We calculate the mean nearest-neighbour distance and ionisation energy of 13 films that contain germanium with PBE, using the unnamed code, and collect the results below.

\begin{tabular}{lrrrr}
\hline
crystal & crystal structure & film & mean nearest-neighbour distance (Å) & ionisation energy (eV) \\
\hline
Si2GeC(100) & Pmn2\_1 & 12.4 Å & 2.0147 & 4.98 \\
Cu2GeSe3(010) & Cc & 11.9 Å & 2.3999 & 4.78 \\
ZnGeN2(11-20) & R3m & 9.7 Å & 1.8661 & 5.34 \\
MgGeP2(010) & Pna2\_1 & 12.2 Å & 2.3639 & 5.48 \\
GeO2(001) & rutile & 7.3 Å & 1.8511 & 7.05 \\
GeSn4C3(11-20) & R3m & 3.8 Å & 2.1622 & 4.81 \\
GePb4C3(11-20) & P3m1 & 7.9 Å & 2.3271 & 4.44 \\
GeSnO4(001) & P2\_1/c & 10.3 Å & 1.8833 & 7.20 \\
K6Au6Ge3Se8S4(010) & – & 10 Å, S at the surface & 2.5685 & 5.12 \\
Si3Ge4SnPbC(010) & Cm & 3.9 Å & 2.2424 & 4.86 \\
MgGeO3(0001) & R-3 & 9.3 Å & 1.9150 & 5.79 \\
ZrGeTe4(110) & Cmc2\_1 & 11.6 Å & 2.7458 & 4.71 \\
SiGeO4(010) & P2\_1/c & 8.7 Å & 1.7754 & 8.37 \\
\hline
\end{tabular}

The mean nearest-neighbour distance ranges from 1.7754 Å for SiGeO4(010) up to 2.7458 Å for ZrGeTe4(110). The mean nearest-neighbour distance and the ionisation energy mostly move in opposite directions across the table. One exception is MgGeP2(010) compared with Si2GeC(100). Its mean nearest-neighbour distance is larger (2.3639 Å against 2.0147 Å), while its ionisation energy is higher (5.48 eV against 4.98 eV). With a mean nearest-neighbour distance of 1.8661 Å for ZnGeN2(11-20) and 1.8511 Å for GeO2(001), the two match closely, yet their ionisation energies differ clearly: 5.34 eV against 7.05 eV.